Calculated surface energy, work function and density of states near the Fermi level for films that contain niobium

The table below lists the surface energy, work function and density of states near the Fermi level of 6 films that contain niobium, as calculated with PBEsol in VASP 6.6.1.

| crystal | crystal structure | film | surface energy (J/m²) | work function (eV) | DOS within 0.2 eV of the Fermi level (states/eV per atom) |
|---|---|---|---|---|---|
| NbVSe4(100) | Cmmm | 8.7 Å | 0.36 | 5.080 | 0.49 |
| Nb4GaSe8(001) | F-43m | 5.2 Å | 0.46 | 4.880 | 0.72 |
| TaNb3O8(100) | Cmmm | 10.4 Å | 0.98 | 3.885 | 0.37 |
| TaNbC2(11-20) | P-6m2 | 6.1 Å | 2.75 | 3.842 | 0.45 |
| NbB(001) | Cmcm | 4.7 Å | 3.60 | 3.750 | 0.38 |
| HfTiNbN3(010) | Imm2 | 6.5 Å | 1.60 | 2.626 | 0.35 |

- The highest surface energy is found for NbB(001) and the lowest for NbVSe4(100).
- The surface energy and the work function tend to move in opposite directions: where the surface energy is higher, the work function is usually smaller.
- Compare TaNbC2(11-20) with HfTiNbN3(010). The surface energy is higher for TaNbC2(11-20) (2.75 J/m², against 1.60 J/m²), while the work function of TaNbC2(11-20) is larger (3.842 eV, against 2.626 eV).